Below are 14 crystals of space group P-6m2 with their density, formation energy and mean nearest-neighbour distance, as calculated using UPET with PET-MAD-S 1.6.

| crystal | density (g/cm³) | formation energy (eV/atom) | mean nearest-neighbour distance (Å) |
|---|---|---|---|
| SrPtSb | 8.315 | −1.0840 | 2.90 |
| Be3InBi2P | 6.481 | 0.1705 | 2.44 |
| InTl3C3 | 9.062 | 1.4047 | 2.21 |
| Ba2Ag2BiP | 6.794 | −0.8087 | 2.99 |
| YNbSN2 | 5.380 | −1.6518 | 2.20 |
| RhRu3 | 12.437 | 0.0021 | 2.64 |
| Ba2Ag2BiSb | 6.987 | −0.8757 | 3.11 |
| HfTaC2 | 12.824 | −0.3041 | 2.24 |
| CdHgPF | 7.099 | −0.7776 | 2.49 |
| CdCu2Sn | 8.103 | 0.1036 | 2.57 |
| KBa6Sc | 3.391 | 0.2651 | 4.19 |
| BaAlPb | 6.080 | −0.4687 | 3.10 |
| Ba2Ag2BiAs | 7.010 | −0.8591 | 3.03 |
| Be3TlBi2P | 7.322 | 0.1317 | 2.45 |

Of all entries, InTl3C3 has the highest formation energy at 1.4047 eV/atom, while YNbSN2 has the lowest at −1.6518 eV/atom. In this set, knowing the formation energy of a crystal says little about its mean nearest-neighbour distance. Formation energy decreases at every step of the series Ba2Ag2BiP −0.8087 eV/atom, Ba2Ag2BiAs −0.8591 eV/atom, Ba2Ag2BiSb −0.8757 eV/atom, where a single element moves down its group.

Calculations of this kind do not show whether all of these crystals can be made, and some exist only on paper.